Debye temperature, elastic constant C11 and elastic constant C13 of crystals of space group R3m

The table below lists the Debye temperature, elastic constant C11 and elastic constant C13 of 9 crystals of space group R3m, as calculated with PET-OMAD-S in UPET.

```
crystal	elastic Debye temperature (K)	C11 (GPa)	C13 (GPa)
CdSnBiP	148.9	77.3	19.18
NbVC2	463.6	292.1	153.59
Pb4TeSeS2	188.2	79.5	40.47
Ga3InBi3P	173.1	72.1	29.52
Sn4Se3S5	259.3	80.0	15.39
Ge9Sn	288.4	108.4	30.95
HfTiN2	429.1	309.8	130.99
CdHgTeS	150.2	67.6	31.81
Zn3Be2TeS4	373.5	125.3	41.61
```

- Within this set, the highest elastic constant C11 belongs to HfTiN2 (309.8 GPa), while the lowest elastic constant C11 is found for CdHgTeS (67.6 GPa).
- A higher elastic constant C11 is, for the most part, accompanied by a higher Debye temperature.
- CdSnBiP departs from this tendency. Its elastic constant C11 is higher than that of Ga3InBi3P (77.3 GPa against 72.1 GPa), yet its Debye temperature is lower (148.9 K against 173.1 K).
- Of the crystals in the table, 4 contain sulfur. Their mean elastic constant C11 is 88.1 GPa, while that of the remaining crystals is 171.9 GPa.